A table of crystals of space group Fm-3m with their minimum optical phonon frequency, density, maximum zone-centre phonon frequency without LO shift and formation energy

We calculated the minimum optical phonon frequency, density, maximum zone-centre phonon frequency without LO shift and formation energy for 11 crystals of space group Fm-3m with PBE in VASP 6.6.1. The results are given in the table.

| crystal | min. optical phonon at Γ (cm⁻¹) | density (g/cm³) | max. phonon at Γ, no LO shift (cm⁻¹) | formation energy (eV/atom) |
|---|---|---|---|---|
| LaSc3 | 99.3 | 4.1 | 180.03 | 0.1003 |
| Cs2InAgCl6 | 32.6 | 3.9 | 255.48 | -1.4142 |
| Cs2CdHgCl6 | -87.4 | 4.2 | 256.47 | -1.3421 |
| Li3La | 185.1 | 2.5 | 275.16 | 0.1930 |
| Mg7Ta | 89.7 | 3.5 | 304.13 | 0.1715 |
| Cs2TiCl6 | 42.4 | 3.0 | 312.21 | -1.8865 |
| K2TiCl6 | -32.7 | 2.2 | 319.67 | -1.8173 |
| Ba2CoMoO6 | 114.7 | 6.5 | 697.77 | -2.2394 |
| ZrTiGe2O6 | -249.2 | 4.9 | 857.26 | -2.0372 |
| Ca2ZrHfO6 | -228.8 | 5.3 | 872.54 | -3.2070 |
| ScTaGe2O6 | -252.6 | 5.9 | 880.67 | -2.0000 |

Reading down the column, we found the highest formation energy for Li3La (0.1930 eV/atom) and the lowest formation energy for Ca2ZrHfO6 (-3.2070 eV/atom). When the crystals were compared by maximum zone-centre phonon frequency without LO shift and by formation energy, a higher maximum zone-centre phonon frequency without LO shift was mostly matched by a lower formation energy. Comparing Mg7Ta with Cs2InAgCl6 gave a counterexample. The maximum zone-centre phonon frequency without LO shift of Mg7Ta, 304.13 cm⁻¹, was higher than that of Cs2InAgCl6, 255.48 cm⁻¹, whereas its formation energy, 0.1715 eV/atom, was higher than the -1.4142 eV/atom found for Cs2InAgCl6. Taking only the 4 crystals that contain oxygen, we obtained a mean formation energy of -2.3709 eV/atom, compared with -0.8565 eV/atom for all others.

Calculations with PBE usually overestimate volumes slightly, which leads to densities that are slightly too low. The negative entries in the table were imaginary frequencies written as negative numbers. They showed that the structure was not stable in this form.